Below, the minimum optical phonon frequency and mean nearest-neighbour distance of 15 crystals that contain molybdenum are shown. These values were obtained from PBEsol calculations in SIESTA.

| crystal | structure | min. optical phonon at Γ (cm⁻¹) | mean nearest-neighbour distance (Å) |
|---|---|---|---|
| SrMoO3 | cubic perovskite | 121 | 2.141 |
| NbMoCN | R3m | 161 | 2.136 |
| MoP2 | Cmc2_1 | 215 | 2.272 |
| Cu2Mo | P6/mmm | 42 | 2.436 |
| MoSi2 | P6_222 | 193 | 2.555 |
| TiMoN2 | P-3m1 | 232 | 2.131 |
| HfMoN2 | P-3m1 | 156 | 2.211 |
| MoO2 | rutile | 124 | 1.957 |
| MoSO | half-Heusler | 252 | 2.366 |
| CuMo | P4/nmm | 87 | 2.552 |
| ZrMoN2 | P-6m2 | 177 | 2.185 |
| RuMoN2 | P-3m1 | 67 | 2.147 |
| HfMo | Cmmm | 110 | 2.761 |
| NbMoN2 | P-3m1 | 199 | 2.182 |
| Sr2CaMoO6 | Fm-3m | -184 | 2.139 |

The minimum optical phonon frequency ranges from -184 cm⁻¹ for Sr2CaMoO6 to 252 cm⁻¹ for MoSO. The mean nearest-neighbour distance and the minimum optical phonon frequency are not related in any clear way here. Some phonon frequencies in the table are listed as negative. These are imaginary frequencies, and they show that the structure is unstable in this form.